### Calculated lattice parameter a and degree of spin polarisation near the Fermi level for crystals with the rock-salt structure that contain sulfur

What follows is a table of lattice parameter a and degree of spin polarisation near the Fermi level for 6 crystals with the rock-salt structure that contain sulfur, all of it calculated with PBEsol in VASP.

| crystal | a (Å) | degree of spin polarisation (%) |
|---|---|---|
| TbS | 5.472 | 93.37 |
| GdS | 5.523 | 50.79 |
| VS | 4.817 | 47.24 |
| CoS | 4.595 | 6.14 |
| EuS | 5.713 | 92.18 |
| SmS | 5.688 | 95.68 |

Crystals with a higher degree of spin polarisation near the Fermi level mostly turn out to have a larger lattice parameter a as well. TbS and GdS break the pattern. With 93.37 %, TbS has the higher degree of spin polarisation near the Fermi level (against 50.79 % for GdS), while its lattice parameter a of 5.472 Å is smaller than the 5.523 Å of GdS. EuS has the largest lattice parameter a here (5.713 Å), while CoS sits at the other end with 4.595 Å.